**Sheets that contain selenium: mean nearest-neighbour distance and band gap**

Below are 18 sheets that contain selenium. For each, mean nearest-neighbour distance and band gap were computed with LAK in VASP 6.6.1.

```
crystal       mean nearest-neighbour distance (Å)  band gap (eV)
SrBiSe2F                                    2.669           1.19
InSe                                        2.687           1.84
Zr2TiSe3S3                                  2.537           0.95
InSbTe2Se                                   2.979           0.91
Hf2TiSe3S3                                  2.531           0.93
GeBiSbTeSe3                                 2.903           1.19
Sb2Se3                                      2.877           0.93
HfSe2                                       2.693           1.32
Zr2SeS3                                     2.604           1.47
GeBiSbSe4                                   2.869           1.13
GaInSeS                                     2.524           2.18
Ge2SeS3                                     2.441           0.83
GeBiSbTe2Se2                                2.948           1.00
GeBiSbTe3Se                                 3.025           1.03
MoSeS                                       2.473           1.47
PbSe                                        2.831           2.05
HfSeS                                       2.602           1.53
Pt2SnTeSe3S2                                2.508           1.82
```

The mean nearest-neighbour distance ranges from 2.441 Å for Ge2SeS3 to 3.025 Å for GeBiSbTe3Se. No clear link between band gap and mean nearest-neighbour distance appears here.